# Mean nearest-neighbour distance, maximum zone-centre phonon frequency without LO shift and minimum optical phonon frequency computed for crystals that contain tellurium

Calculated values of mean nearest-neighbour distance, maximum zone-centre phonon frequency without LO shift and minimum optical phonon frequency for 13 crystals that contain tellurium follow. Method: PBEsol, program: CP2K.

| crystal | mean nearest-neighbour distance (Å) | max. phonon at Γ, no LO shift (cm⁻¹) | min. optical phonon at Γ (cm⁻¹) |
|---|---|---|---|
| Pb3TeSe2 (P-3m1) | 3.13 | 140.5 | 47 |
| AlGaCu2Te2Se2 (C2) | 2.47 | 319.6 | 63 |
| GeBi2Te4 (I-4m2) | 3.04 | 104.5 | -92 |
| Sn2TeS (P4/mmm) | 3.06 | 113.3 | -102 |
| PbSb2Te4 (I-4m2) | 3.08 | 111.2 | -67 |
| AlInTe3 (P6_3/mmc) | 2.80 | 304.9 | -85 |
| SnPb3TeSe3 (Cm) | 3.02 | 105.0 | 23 |
| AlAgTe2 (P3m1) | 2.75 | 283.0 | 55 |
| Ti3SnTe8 (P-4) | 2.71 | 273.1 | -79 |
| Pb4Te3Se (Pm-3m) | 3.23 | 90.7 | -35 |
| Pb6Te3SeS2 (Pmmm) | 3.13 | 177.0 | -66 |
| In8Te3SO8 (P4/mmm) | 2.40 | 579.4 | -116 |
| AlAgTe2 (I-42d) | 2.69 | 305.9 | 31 |

The mean nearest-neighbour distance ranges from 2.40 Å for In8Te3SO8 to 3.23 Å for Pb4Te3Se. A higher maximum zone-centre phonon frequency without LO shift tends to go with a smaller mean nearest-neighbour distance in this set. Compare Pb6Te3SeS2 with SnPb3TeSe3: maximum zone-centre phonon frequency without LO shift 177.0 cm⁻¹ and 105.0 cm⁻¹, mean nearest-neighbour distance 3.13 Å and 3.02 Å. Here the higher maximum zone-centre phonon frequency without LO shift comes with the larger mean nearest-neighbour distance.

A negative frequency in this table is an imaginary frequency. It shows that the crystal is not stable in the structure used here.